Lithium interstitials: maximum shift of a host atom and maximum gap near the Fermi level

We report the maximum shift of a host atom and maximum gap near the Fermi level of 12 lithium interstitials. The values were obtained from PBE calculations in VASP.

\begin{tabular}{lrrrr}
\hline
crystal & crystal structure & defect & max. shift of a host atom (Å) & max. gap near the Fermi level (eV) \\
\hline
ZnSiN2 & R3m & Li interstitial, cell of 29 atoms & 2.0 & 1.32 \\
Bi2SeO2 & I4/mmm & Li interstitial, cell of 26 atoms & 0.8 & 0.56 \\
Sc4InN5 & C2/m & Li interstitial, cell of 31 atoms & 0.3 & 0.75 \\
LiBiF6 & R-3 & Li interstitial, cell of 33 atoms & 0.2 & 5.38 \\
Al2O3 & R-3c & Li interstitial, cell of 41 atoms & 0.2 & 5.82 \\
ZrHfGe2O8 & I-4 & Li interstitial, cell of 25 atoms & 0.2 & 3.87 \\
LiMgN & Imm2 & Li interstitial, −2.4\% biaxial strain in the (110) plane, cell of 25 atoms & 0.1 & 2.39 \\
GaN & wurtzite & Li interstitial, +4.5\% biaxial strain in the (0001) plane, cell of 37 atoms & 0.1 & 1.10 \\
GaP & wurtzite & Li interstitial, cell of 37 atoms & 0.1 & 1.27 \\
ZrO2 & fluorite & Li interstitial, cell of 25 atoms & 0.1 & 2.98 \\
AlGaInAs3 & Imm2 & Li interstitial, cell of 31 atoms & 0.1 & 0.30 \\
Al3InSb4 & Pmm2 & Li interstitial, cell of 33 atoms & 0.1 & 0.73 \\
\hline
\end{tabular}

We find no clear link between the maximum gap near the Fermi level and the maximum shift of a host atom in this set. A mean maximum gap near the Fermi level of 0.59 eV is found for the 3 crystals that contain indium, while the other crystals average 2.74 eV. The largest maximum gap near the Fermi level in the table belongs to the Li interstitial in Al2O3, at 5.82 eV, and the smallest maximum gap near the Fermi level to the Li interstitial in AlGaInAs3, at 0.30 eV.